Computed degree of spin polarisation near the Fermi level, volume per atom, maximum atomic spin moment and density, crystals of space group Fm-3m that contain iron

The table below lists the degree of spin polarisation near the Fermi level, volume per atom, maximum atomic spin moment and density of 6 crystals of space group Fm-3m that contain iron, which I calculated with PBEsol in the unnamed code.

| crystal | degree of spin polarisation (%) | volume per atom (Å³) | max. spin moment of an atom (μB) | density (g/cm³) |
|---|---|---|---|---|
| Sc2AlFeO6 | 95.3 | 9.42 | 0.9 | 4.74 |
| AlFe3 | 32.2 | 11.34 | 2.4 | 7.12 |
| Ba2FeBiO6 | 88.8 | 14.00 | 2.4 | 7.54 |
| Ba2FePbO6 | 31.9 | 13.69 | 2.6 | 7.69 |
| Fe3Sn | 33.0 | 12.93 | 2.6 | 9.19 |
| FeAu7 | 67.7 | 16.57 | 3.1 | 17.97 |

I get the highest density for FeAu7, at 17.97 g/cm³, and the lowest density for Sc2AlFeO6, at 4.74 g/cm³. As a rule in this table, a higher density goes together with a larger maximum atomic spin moment. Taking only the 3 crystals that contain oxygen, I get a mean density of 6.66 g/cm³, against 11.43 g/cm³ for all other entries.